## Table: band gap and electron affinity of films with (001) faces

You'll find 12 films with (001) faces listed below together with their band gap and electron affinity, each calculated with TPSS using VASP. These calculations start from structures relaxed earlier with r2SCAN.

| crystal | crystal structure | film | band gap (eV) | electron affinity (eV) |
|---|---|---|---|---|
| BeO(001) | P4_2/mnm | 13.4 Å | 5.7 | 1.3 |
| CsReO4(001) | I4_1/amd | 7.3 Å | 4.5 | 2.8 |
| NaI(001) | rock salt | 12.8 Å | 4.1 | 1.9 |
| SrZrO3(001) | Pnma | 8.6 Å | 3.7 | 2.0 |
| HfO2(001) | rutile | 8.0 Å | 3.5 | 1.7 |
| HfSnO4(001) | P2_1/m | 13.6 Å | 2.4 | 4.2 |
| SiO2(001) | C2/c | 10.3 Å | 2.2 | 4.5 |
| TaNO(001) | P2_1/c | 10.3 Å | 2.0 | 4.9 |
| NaSbO2(001) | C2/c | 6.6 Å | 1.8 | 3.0 |
| AgCl(001) | rock salt | 16.3 Å | 1.1 | 4.3 |
| MgTe(001) | rock salt | 9.0 Å | 0.8 | 4.3 |
| In2AsP(001) | P2_13 | 11.1 Å | 0.6 | 4.3 |

- The electron affinity ranges from 1.3 eV for BeO(001) up to 4.9 eV for TaNO(001).
- If you compare two crystals, the one with the larger band gap usually has the smaller electron affinity.
- There are exceptions, such as CsReO4(001) compared with HfO2(001). The band gap is larger for CsReO4(001), at 4.5 eV rather than 3.5 eV, and yet the electron affinity is larger, at 2.8 eV rather than 1.7 eV.